# Data set: band gaps of crystals of space group R-3m

What follows is a table of band gaps for 10 crystals of space group R-3m, computed with VASP 6.6.1 at the r2SCAN+rVV10 level. The calculations start from crystal structures that had previously been relaxed with PBE+D3(BJ). The column with the mean atomic mass is taken from the formula of each crystal rather than from the calculations.

```
crystal   band gap (eV)  mean atomic mass (u)
TaTe2               0.0                 145.4
Sb2TeSe2            0.3                 105.8
MgI2                3.8                  92.7
Al2Te2Se            0.0                  77.6
As                  0.0                  74.9
Mo4S3               0.0                  68.6
Sb2S3               0.3                  67.9
MgBr2               5.2                  61.4
MgCl2               6.4                  31.7
MgF2                7.5                  20.8
```

The band gap decreases throughout the series MgF2 7.5 eV, MgCl2 6.4 eV, MgBr2 5.2 eV, MgI2 3.8 eV, in which only one element changes, going down its group. Looking at the mean atomic mass and the band gap side by side, one tends to fall as the other rises: a higher mean atomic mass mostly comes with a smaller band gap. An example that runs the other way is Sb2TeSe2, whose mean atomic mass of 105.8 u is higher than the 74.9 u of As, while its band gap, 0.3 eV, is larger than the 0.0 eV found for As. The crystals MgI2 and Mo4S3 likewise depart from the tendency. Although MgI2 has the higher mean atomic mass of the two, 92.7 u against 68.6 u for Mo4S3, it shows the larger band gap, 3.8 eV against 0.0 eV. Splitting the table into the 4 crystals that contain magnesium and all others gives mean band gaps of 5.7 eV and 0.1 eV, respectively.